Table of degree of spin polarisation near the Fermi level and formation energy for crystals of space group P3m1 that contain molybdenum

This table gives the degree of spin polarisation near the Fermi level and formation energy for 10 crystals of space group P3m1 that contain molybdenum. The values come from calculations with PBEsol, done in VASP. The mean atomic mass depends only on the formula, not on the calculations.

| crystal | degree of spin polarisation (%) | mean atomic mass (u) | formation energy (eV/atom) |
|---|---|---|---|
| Co3Ru2Mo | 4.66 | 79.15 | 0.171 |
| CoNiMo2 | 10.28 | 77.38 | 0.227 |
| MnCoMo2Ge2 | 0.04 | 75.17 | -0.052 |
| CoRu6Mo3 | 0.50 | 95.32 | 0.110 |
| Zr2TiMoN4 | 1.63 | 47.79 | -1.274 |
| CoCuMo2 | 9.18 | 78.59 | 0.302 |
| ZrTiMo2N4 | 10.28 | 48.38 | -1.095 |
| CoIrMo2 | 19.52 | 110.76 | 0.086 |
| CrW3MoN5 | 13.32 | 76.95 | -0.425 |
| Co8NiMo | 48.04 | 62.61 | 0.094 |

Of all crystals in the table, Co8NiMo has the highest degree of spin polarisation near the Fermi level, at 48.04 %. The lowest degree of spin polarisation near the Fermi level belongs to MnCoMo2Ge2, at 0.04 %. In this table, the mean atomic mass and the degree of spin polarisation near the Fermi level show no clear relation.